**Calculated effective electron mass, effective hole mass and band gap for crystals that contain fluorine**

The table below lists effective electron mass, effective hole mass and band gap for 8 crystals that contain fluorine, calculated with PBE in FLEUR.

```
crystal,electron mass (mₑ),hole mass (mₑ),band gap (eV)
HfGaN2F (P-6m2),0.20,0.256,1.53
Tl12Br8NF (P4/m),0.37,0.451,1.05
Na2BrF (P4/mmm),0.42,1.605,4.47
BiF3 (Fm-3m),0.56,1.903,3.97
MgF2 (fluorite),0.49,2.032,6.14
CaF2 (fluorite),0.55,2.038,7.13
SrF2 (Pnma),0.48,2.307,6.99
YF3 (Fm-3m),0.91,2.521,5.72
```

Effective hole mass generally follows band gap: crystals whose band gap is larger mostly have a larger effective hole mass. Compare CaF2 and YF3: CaF2 has the larger band gap (7.13 eV, 5.72 eV), yet its effective hole mass of 2.038 mₑ is smaller than that of YF3, 2.521 mₑ. Of all entries, CaF2 shows the largest band gap and Tl12Br8NF the smallest: 7.13 eV against 1.05 eV. Calculations with PBE usually give band gaps below the measured ones.